All entries in the table come from PBE calculations in VASP and give the density of states near the Fermi level, change in volume per atom and distance to the site's neighbours of 7 point defects in crystals that contain copper.

```
crystal	crystal structure	defect	DOS within 0.4 eV of the Fermi level (states/eV per atom)	change in volume (%)	mean distance to neighbours (Å)
Be2Cu	cubic Laves	12.5% Pd	0.172	1.6	2.542
SrCuSb	P6_3/mmc	Sn-doped, cell of 24 atoms	0.153	0.5	2.602
Al3Cu2	P-3m1	Hg-doped, +1.6% biaxial strain in the (0001) plane, cell of 45 atoms	0.292	0.4	2.838
Cu	P6_3/mmc	2.78% Zn	0.325	0.3	2.586
CuAu2Pd3Sn6	P-3m1	25% Ga	0.404	0.2	2.823
CuAg2Sn	Pmm2	6.25% Au	0.281	0.0	2.938
TiAl4Cu	P4/nmm	Ta-doped, cell of 24 atoms	0.649	0.0	2.750
```

Across the table, a larger change in volume per atom generally occurs with a lower density of states near the Fermi level. Compared with CuAg2Sn with 6.25% Au, Cu with 2.78% Zn has a larger change in volume per atom (0.3 % versus 0.0 %) and yet a higher density of states near the Fermi level (0.325 states/eV per atom versus 0.281 states/eV per atom). The highest density of states near the Fermi level in the table belongs to Ta-doped TiAl4Cu (0.649 states/eV per atom), the lowest density of states near the Fermi level to Sn-doped SrCuSb (0.153 states/eV per atom).